# The density of states near the Fermi level and volume per atom of crystals of space group P3m1 from calculation

For 12 crystals of space group P3m1, the density of states near the Fermi level and volume per atom were computed with the unnamed code using r2SCAN+SOC. The values are collected in the table below.

```
crystal    DOS within 0.2 eV of the Fermi level (states/eV per atom)  volume per atom (Å³)
AlGa3PN3                                                        0.04                13.044
AlInSbN                                                         0.16                21.562
Ge3Pb2C                                                         0.16                24.281
MoSi2C3                                                         0.22                11.179
TiWC                                                            0.23                12.489
WSi2C3                                                          0.24                11.179
Nb2W2CN3                                                        0.26                10.549
PtTeSe                                                          0.27                23.912
AgAuPdSn2                                                       0.30                20.541
TaSi2C3                                                         0.34                11.621
NiTeSe                                                          0.46                20.820
Ti3VAl2N2                                                       0.53                12.656
```

Of the crystals listed, Ge3Pb2C has the largest volume per atom, at 24.281 Å³, and Nb2W2CN3 the smallest, at 10.549 Å³. Across these crystals, volume per atom and density of states near the Fermi level appear to vary independently of one another. Averaged over the 3 crystals that contain silicon, the volume per atom is 11.326 Å³, whereas the others average 17.762 Å³.